Calculated outward shift of the neighbours, maximum shift of a host atom and defect formation energy of point defects in crystals that contain iron

The outward shift of the neighbours, maximum shift of a host atom and defect formation energy of 14 point defects in crystals that contain iron are listed in the table below. All values were calculated at the PBEsol level with VASP.

\begin{tabular}{lrrrrr}
\hline
crystal & crystal structure & defect & mean outward shift of neighbours (Å) & max. shift of a host atom (Å) & defect formation energy (eV) \\
\hline
InFe3O6 & R3 & Fe vacancy (site 2 of 3), cell of 39 atoms & 0.195 & 0.26 & 2.692 \\
ScHfFe4 & F-43m & Sc vacancy, cell of 23 atoms & -0.039 & 0.21 & 3.486 \\
FeNi & R-3m & Fe-on-Ni antisite, cell of 32 atoms & 0.009 & 0.02 & 0.211 \\
MnIn2FeO6 & P-6m2 & In vacancy, cell of 29 atoms & 0.294 & 0.36 & 3.556 \\
GaFe2Co3 & P4/mmm & Co vacancy (next to 6 Co and 8 Fe), cell of 23 atoms & -0.033 & 0.07 & 1.761 \\
FeNi6Sb & P4/mmm & Ni vacancy (next to 4 Fe and 8 Ni), cell of 31 atoms & -0.034 & 0.05 & 2.048 \\
FeCo2Si & Heusler & Si-on-Fe antisite, cell of 32 atoms & -0.049 & 0.05 & -0.624 \\
Fe3Pt & Cu3Au type & Fe vacancy (site 1 of 2), cell of 31 atoms & -0.051 & 0.13 & 1.599 \\
FeSiAs & half-Heusler & As-on-Si antisite, cell of 24 atoms & 0.009 & 0.05 & 0.341 \\
FeCo3 & Cu3Au type & Co vacancy, cell of 31 atoms & -0.026 & 0.04 & 1.986 \\
AlFeBi2O6 & R3 & Fe-on-Al antisite, cell of 40 atoms & -0.010 & 0.13 & 4.470 \\
Fe5Co3 & Im-3m & Fe vacancy (next to 8 Fe), cell of 31 atoms & -0.070 & 0.07 & 1.778 \\
FeCo2Ge & Heusler & Fe vacancy, cell of 31 atoms & 0.032 & 0.06 & 0.237 \\
FeCo2NiB4 & Amm2 & B vacancy (next to 2 B, 3 Co, 2 Fe and 2 Ni), cell of 23 atoms & -0.012 & 0.08 & 1.398 \\
\hline
\end{tabular}

The largest maximum shift of a host atom in the table is found for the In vacancy in MnIn2FeO6 (0.36 Å), and the smallest for the Fe-on-Ni antisite in FeNi (0.02 Å). A larger maximum shift of a host atom is generally accompanied by a higher defect formation energy, although the trend is not strict. Contrary to this tendency, the B vacancy in FeCo2NiB4 has a larger maximum shift of a host atom than the Ni vacancy in FeNi6Sb (0.08 Å against 0.05 Å), while its defect formation energy is lower (1.398 eV against 2.048 eV). Averaged over the 3 crystals that contain oxygen, the maximum shift of a host atom is 0.25 Å. For the rest of the table, the average is 0.08 Å.

Only neutral defects are treated here. Their energies are referenced to the pure elements, with which atoms are exchanged.